## Table of volume per atom and minimum direct gap for crystals that contain aluminium

Using VASP with PBEsol, we calculated the volume per atom and minimum direct gap for 15 crystals that contain aluminium. The table shows what came out. The mean atomic mass simply follows from each formula and does not come from the calculations.

```
crystal       structure  mean atomic mass (u)  volume per atom (Å³)  minimum direct gap (eV)
Al2GaBiAs2        I-4m2                 80.42                25.594                    0.226
Al3In2SbAs4         R3m                 73.20                26.186                    0.285
AlGa3Sb4           Pmm2                 90.40                28.748                    0.293
Al2Ga2SbP3           Pm                 51.01                22.176                    0.528
Al2CuAuSe4          I-4                 78.80                22.547                    0.538
Ba2NbAlO6        P4/mmm                 49.05                12.796                    0.749
AlCuBrN      I2_12_12_1                 46.11                16.212                    0.837
Al6AsN5              Cm                 25.57                12.003                    1.060
Al3InAs4             Pm                 61.93                24.115                    1.141
Al2InAs2P            Cm                 58.27                23.596                    1.258
Al6AsP5           P-4m2                 32.64                20.859                    1.364
AlGa2P3          P6_3mc                 43.23                20.225                    1.540
Y2AlN3           P6_3mc                 41.14                15.310                    2.288
LaAl2BiO6      P4_2/mcm                 49.78                10.734                    2.954
Sc3Al3WO12           R3                 31.14                10.361                    3.439
```

AlGa3Sb4 has the largest volume per atom here, 28.748 Å³, while Sc3Al3WO12 has the smallest volume per atom, 10.361 Å³. On the whole, the mean atomic mass goes up with the volume per atom: where the volume per atom is larger, the mean atomic mass tends to be higher too. Not every pair fits. Al6AsP5 has a volume per atom of 20.859 Å³ and LaAl2BiO6 one of 10.734 Å³, so the volume per atom of Al6AsP5 is larger, but the mean atomic mass of Al6AsP5 is lower: 32.64 u, compared with 49.78 u for LaAl2BiO6.